Here we compare 14 crystals that contain oxygen in terms of their volume per atom, formation energy and minimum direct gap. The values were computed with PBEsol, using VASP.

| crystal | structure | volume per atom (Å³) | formation energy (eV/atom) | minimum direct gap (eV) |
|---|---|---|---|---|
| ZnSO4 | Pnma | 11.4 | -1.52 | 4.02 |
| ZnGe2O5 | P-1 | 10.5 | -1.67 | 2.17 |
| MoSnO5 | Pm | 13.5 | -1.74 | 1.16 |
| LaSb5O12 | R-3m | 14.1 | -1.82 | 3.31 |
| Ba3SrSn4O12 | Pmm2 | 14.0 | -2.31 | 1.19 |
| V2O5 | Pbam | 13.9 | -2.31 | 1.18 |
| Na2TiO3 | Immm | 10.6 | -2.38 | 1.83 |
| NaMgBO3 | C2/c | 10.0 | -2.48 | 3.67 |
| KZr2BiO6 | P4/mmm | 13.9 | -2.63 | 2.57 |
| BaBe3O4 | P-62c | 10.8 | -2.79 | 4.26 |
| La2TaAsO8 | Cm | 12.7 | -2.81 | 2.92 |
| TiSi3O8 | P2/m | 8.5 | -2.87 | 1.16 |
| La3AlO6 | R32 | 15.0 | -3.32 | 3.59 |
| LuYO3 | P6_3/mmc | 14.4 | -3.59 | 3.07 |

No clear connection between the formation energy and the minimum direct gap emerges from these data. BaBe3O4 and La2TaAsO8 have almost equal formation energy, -2.79 eV/atom and -2.81 eV/atom, yet their minimum direct gap is quite different: 4.26 eV for the first and 2.92 eV for the second.